### Density of states near the Fermi level, surface energy and mean nearest-neighbour distance in films with (100) faces, calculated values

For 17 films with (100) faces, the table gives the density of states near the Fermi level, surface energy and mean nearest-neighbour distance as calculated with PBE using the unnamed plane-wave code.

| crystal | crystal structure | film | DOS within 0.2 eV of the Fermi level (states/eV per atom) | surface energy (J/m²) | mean nearest-neighbour distance (Å) |
|---|---|---|---|---|---|
| NiRu5(100) | Pmn2_1 | 5.4 Å | 1.618 | 3.037 | 2.500 |
| Hf4CdPd(100) | C2/m | 11.8 Å | 1.394 | 2.647 | 2.935 |
| VNi3(100) | I4/mmm | 7.1 Å | 1.257 | 2.647 | 2.421 |
| Pt3W(100) | I4/mmm | 5.9 Å | 1.027 | 2.397 | 2.704 |
| CrCoSi2(100) | P2_1 | 13.7 Å | 0.787 | 2.445 | 2.292 |
| HfCoNiSi2(100) | I-4m2 | 7.5 Å | 0.775 | 2.297 | 2.322 |
| VRuN(100) | I-4m2 | 10.1 Å | 0.708 | 1.449 | 2.002 |
| WMoSi4(100) | Cmmm | 6.8 Å | 0.659 | 2.215 | 2.557 |
| VAl3(100) | I4/mmm | 9.4 Å | 0.643 | 1.896 | 2.656 |
| CoNiSiGe(100) | P2_1 | 4.6 Å | 0.637 | 1.097 | 2.285 |
| IrSi(100) | Pnma | 11.1 Å | 0.635 | 2.494 | 2.395 |
| Hf5C2N3(100) | R-3m | 5.6 Å | 0.529 | 3.363 | 2.072 |
| AlCu(100) | C2/m | 6.0 Å | 0.438 | 1.378 | 2.437 |
| Al4Cu3(100) | C2/m | 4.4 Å | 0.365 | 1.025 | 2.584 |
| Ag3Pd(100) | I4/mmm | 8.2 Å | 0.288 | 0.971 | 2.827 |
| Cu3Sb(100) | Pmmn | 4.3 Å | 0.272 | 0.773 | 2.573 |
| PdSe2(100) | Pbca | 6.3 Å | 0.250 | 0.193 | 2.491 |

The highest density of states near the Fermi level is found for NiRu5(100) and the lowest for PdSe2(100), with 1.618 states/eV per atom and 0.250 states/eV per atom. In most cases, a crystal with a higher surface energy also has a higher density of states near the Fermi level. Compared with Pt3W(100), Hf5C2N3(100) has the higher surface energy (3.363 J/m² against 2.397 J/m²) and still the lower density of states near the Fermi level (0.529 states/eV per atom against 1.027 states/eV per atom). The 4 crystals that contain nickel have a mean density of states near the Fermi level of 1.072 states/eV per atom. The others average 0.615 states/eV per atom.